Below are 10 films with (11-20) faces with their mean nearest-neighbour distance, electron affinity and band gap, as calculated in GPAW with PBEsol.

\begin{tabular}{lrrrrr}
\hline
crystal & crystal structure & film & mean nearest-neighbour distance (Å) & electron affinity (eV) & band gap (eV) \\
\hline
BaLiBi(11-20) & P-6m2 & 9.7 Å & 2.953 & 2.64 & 0.164 \\
K4ZnAsP(11-20) & R3m & 11.3 Å & 2.776 & 2.21 & 0.593 \\
GaAuTeSe(11-20) & R3m & 4.3 Å & 2.486 & 3.82 & 1.638 \\
Li2AlCuAs2(11-20) & R3m & 4.1 Å & 2.432 & 2.74 & 1.132 \\
Y2SeC(11-20) & R-3m & 7.4 Å & 2.424 & 2.63 & 0.732 \\
NaBeAs(11-20) & P6\_3/mmc & 5.7 Å & 2.359 & 3.27 & 1.263 \\
CuAgBrCl(11-20) & P3m1 & 7.9 Å & 2.355 & 4.45 & 1.101 \\
GaP(11-20) & wurtzite & 5.8 Å & 2.348 & 4.63 & 1.064 \\
AlBSbAs(11-20) & P3m1 & 7.5 Å & 2.245 & 4.32 & 0.223 \\
B3AsP2(11-20) & P3m1 & 6.5 Å & 1.931 & 5.11 & 0.464 \\
\hline
\end{tabular}

The mean nearest-neighbour distance and the band gap show no obvious trend against each other in this set. The largest band gap in the table belongs to GaAuTeSe(11-20) (1.638 eV), the smallest band gap to BaLiBi(11-20) (0.164 eV).